This table gathers 13 crystals that contain oxygen and gives the volume per atom, elastic constant C44 and shear modulus of each, as PBEsol predicts them in VASP.

| crystal | structure | volume per atom (Å³) | C44 (GPa) | shear modulus (GPa) |
|---|---|---|---|---|
| Mg3ZnO4 | P4/mmm | 9.45 | 126.6 | 110 |
| Ba2TaAlO6 | P4/mmm | 12.83 | 124.0 | 115 |
| BaSr2Ti3O9 | P-3m1 | 12.07 | 114.5 | 116 |
| ScAl2BiO6 | R3 | 10.38 | 89.5 | 96 |
| SmO | rock salt | 15.10 | 59.3 | 75 |
| BiAsO4 | I4_1/a | 12.66 | 45.3 | 47 |
| CsCdP3O6 | R3 | 17.30 | 21.4 | 20 |
| ScInCu2O4 | P-3m1 | 13.13 | 18.5 | 42 |
| RbO | P6_3/mmc | 20.52 | 15.8 | 12 |
| CdO | NiAs type | 13.24 | 12.3 | 30 |
| Y2CuAgO4 | P-6m2 | 15.60 | 11.5 | 33 |
| KAgO | I4/mmm | 21.62 | 8.8 | 14 |
| Cs2Pb2O3 | R-3m | 26.75 | 7.7 | 14 |

- Cs2Pb2O3 has the largest volume per atom in the table, 26.75 Å³, while Mg3ZnO4 has the smallest, 9.45 Å³.
- Where the shear modulus is higher, the volume per atom tends to be smaller.
- The trend does not hold for Ba2TaAlO6 and ScAl2BiO6. The shear modulus of Ba2TaAlO6 (115 GPa) exceeds that of ScAl2BiO6 (96 GPa), while the volume per atom of Ba2TaAlO6 (12.83 Å³) is larger than the 10.38 Å³ of ScAl2BiO6.